The table below lists the basal-plane phonon-limited resistivity at 300 K, Poisson's ratio, elastic constant C33 and Young's modulus of 10 crystals that contain platinum, calculated with PBEsol in the unnamed plane-wave code.

```
crystal        structure  basal-plane phonon-limited resistivity at 300 K (μΩ cm)  Poisson's ratio  C33 (GPa)  Young's modulus (GPa)
Cu6PtRh            P-6m2                                                        9            0.389        317                    130
Ti2Al2Cu2PtIr      P-4m2                                                       85            0.384        209                    131
YPt6B2            P6/mmm                                                        9            0.377        432                    149
PdPtSn2            P-3m1                                                        7            0.364        240                    109
LaGa3Pt             I4mm                                                       26            0.329        150                    102
CuPtIrRu            P3m1                                                       12            0.325        422                    292
Pt3Re             I4/mmm                                                        8            0.295        481                    405
PtRu2          CdI2 type                                                        8            0.267        582                    439
PtTe2          CdI2 type                                                       17            0.253         66                     99
Sc3Al3Ga2Pt        P-62m                                                       37            0.210        201                    191
```

The basal-plane phonon-limited resistivity at 300 K ranged from 7 μΩ cm for PdPtSn2 to 85 μΩ cm for Ti2Al2Cu2PtIr. On the whole, the elastic constant C33 tended to be lower where the basal-plane phonon-limited resistivity at 300 K was higher. Ti2Al2Cu2PtIr and PtTe2 went against the tendency. The basal-plane phonon-limited resistivity at 300 K was higher for Ti2Al2Cu2PtIr (85 μΩ cm) than for PtTe2 (17 μΩ cm), while the elastic constant C33 of Ti2Al2Cu2PtIr (209 GPa) was higher than that of PtTe2 (66 GPa).